Using G0W0@r2SCAN in VASP, we calculated the minimum direct gaps of 11 crystals that contain selenium, and the results are listed below. For the record, r2SCAN+rVV10 was used to relax the crystal structures before these values were calculated. Unlike the other columns, the mean atomic mass comes straight from the formula rather than from the calculations.

| crystal | structure | mean atomic mass (u) | minimum direct gap (eV) |
|---|---|---|---|
| Mo2Te2SeS | P3m1 | 93.0 | 0.5 |
| GeBi2Se4 | R3m | 115.2 | 0.5 |
| Se2C | rutile | 56.7 | 4.2 |
| W2Te2SeS | P3m1 | 122.3 | 0.7 |
| WSe2 | P6_3/mmc | 113.9 | 2.0 |
| Pb2TeSe | Pmn2_1 | 155.2 | 1.0 |
| Ge2Bi2Se5 | P-3m1 | 106.5 | 0.6 |
| Ge2TeSe | Pmc2_1 | 88.0 | 1.1 |
| SnSe | Pnma | 98.8 | 1.4 |
| Ge4Te3Se | Pmc2_1 | 94.0 | 0.6 |
| Sn2TeSe | Pmn2_1 | 111.0 | 1.2 |

There is no obvious link between minimum direct gap and mean atomic mass among these crystals.